### Band gaps of crystals of space group I-42d

Ran 10 crystals of space group I-42d in VASP 6.6.1 with PBEsol. The table lists the resulting band gaps. Structures were relaxed beforehand with a different method, PBE. The mean atomic mass column comes from the formula, not from the calculations.

```
crystal  mean atomic mass (u)  band gap (eV)
GaCuSe2                 72.80          0.000
Si3Sn                   50.74          0.000
CuSiP2                  38.39          0.000
InAgSe2                 95.16          0.000
ZnSnAs2                 83.48          0.000
InAgS2                  71.70          0.230
AlAgSe2                 73.20          0.998
AuBS2                   67.97          1.243
HfSe2                  112.14          1.935
AgBS2                   45.70          1.958
```

Mean atomic mass and band gap do not follow each other here in any clear way.